The table lists 13 films that contain magnesium. For each one it gives the minimum direct gap, mean nearest-neighbour distance and ionisation energy. All values were calculated with PBEsol in VASP.

```
crystal           crystal structure                     film  minimum direct gap (eV)  mean nearest-neighbour distance (Å)  ionisation energy (eV)
MgSiO3(11-20)                   R3c                    7.3 Å                      3.8                               1.7370                    6.82
MgSe(10-10)                wurtzite                   18.3 Å                      2.5                               2.5368                    6.23
Mg2Zn3S5(11-20)                 R3m                    7.7 Å                      2.8                               2.3040                    6.18
MgZn2CdS4(11-20)                R3m                    5.9 Å                      2.4                               2.3142                    6.04
MgZn3O4(11-20)                 P3m1                    8.1 Å                      1.6                               1.9218                    5.86
MgBeHgS3(11-20)                P3m1                    7.7 Å                      2.0                               2.2388                    5.84
MgZn2Se3(11-20)                P3m1                    6.1 Å                      2.2                               2.4187                    5.76
MgBeO2(11-20)                  P3m1                   13.5 Å                      3.5                               1.6834                    5.20
MgHg2Te3(100)                 I-4m2                    6.9 Å                      1.1                               2.7669                    5.08
Mg3ZnSn2O6(100)                   –  13 Å, Sn at the surface                      2.3                               2.0870                    5.03
Mg2PCl(11-20)                 P-6m2                    6.7 Å                      1.7                               2.5313                    4.92
Ba2MgSO6(110)                 Fm-3m                    5.5 Å                      1.5                               1.9163                    4.78
Mg2ZnCdO4(001)                    –  12 Å, Cd at the surface                      0.6                               2.1020                    4.50
```

Crystals with a larger minimum direct gap mostly have a higher ionisation energy as well. The rule is not strict, though. The tendency does not hold for Mg3ZnSn2O6(100) and MgZn3O4(11-20). With 2.3 eV against 1.6 eV, Mg3ZnSn2O6(100) has the larger minimum direct gap, but with 5.03 eV against 5.86 eV, its ionisation energy is lower. MgSiO3(11-20) has the largest minimum direct gap in the table, at 3.8 eV. Mg2ZnCdO4(001) has the smallest, at 0.6 eV.